Zinc vacancies in crystals that contain oxygen: maximum shift of a host atom, defect formation energy and outward shift of the neighbours

Calculated with PBEsol in VASP: maximum shift of a host atom, defect formation energy and outward shift of the neighbours for 11 zinc vacancies in crystals that contain oxygen.

| crystal | crystal structure | defect | max. shift of a host atom (Å) | defect formation energy (eV) | mean outward shift of neighbours (Å) |
|---|---|---|---|---|---|
| MgZnCd2O4 | Amm2 | Zn vacancy, cell of 31 atoms | 0.44 | 5.86 | 0.35 |
| MgZnO2 | P3m1 | Zn vacancy, −4.5% biaxial strain in the (0001) plane, cell of 35 atoms | 0.37 | 5.82 | 0.18 |
| Sc2ZnSiO6 | P2_1/c | Zn vacancy, cell of 39 atoms | 0.24 | 4.77 | 0.05 |
| InGaZnO4 | R3m | Zn vacancy, cell of 27 atoms | 0.18 | 6.06 | 0.16 |
| MgZn2CdO4 | P3m1 | Zn vacancy (site 1 of 2), cell of 31 atoms | 0.18 | 5.62 | 0.17 |
| Zn3CdO4 | P3m1 | Zn vacancy (site 1 of 3), cell of 31 atoms | 0.18 | 5.47 | 0.16 |
| ZnO | I4/mmm | Zn vacancy, −0.8% biaxial strain in the (001) plane, cell of 31 atoms | 0.16 | 3.76 | 0.14 |
| ZnCdSnO4 | Imma | Zn vacancy, cell of 27 atoms | 0.15 | 5.49 | 0.14 |
| Mg3ZnO4 | Cmmm | Zn vacancy, −1% biaxial strain in the (001) plane, cell of 31 atoms | 0.12 | 5.22 | 0.10 |
| Zn2GeO4 | I-42d | Zn vacancy, cell of 27 atoms | 0.11 | 6.45 | 0.07 |
| Ba2ZnMoO6 | Fm-3m | Zn vacancy, cell of 39 atoms | 0.07 | 5.87 | 0.05 |

Of all entries, the Zn vacancy in MgZnCd2O4 has the largest maximum shift of a host atom, 0.44 Å, and the Zn vacancy in Ba2ZnMoO6 the smallest maximum shift of a host atom, 0.07 Å. On the whole, outward shift of the neighbours follows maximum shift of a host atom: the larger the maximum shift of a host atom, the larger the outward shift of the neighbours, with exceptions.

One exception: the maximum shift of a host atom of the Zn vacancy in Sc2ZnSiO6 is larger than that of the Zn vacancy in ZnO, 0.24 Å against 0.16 Å, yet its outward shift of the neighbours, 0.05 Å, is smaller than 0.14 Å. Mean maximum shift of a host atom: 0.28 Å for the 4 crystals that contain magnesium, 0.16 Å for the others. Each defect is neutral, and its energy is for atoms exchanged with the pure elements.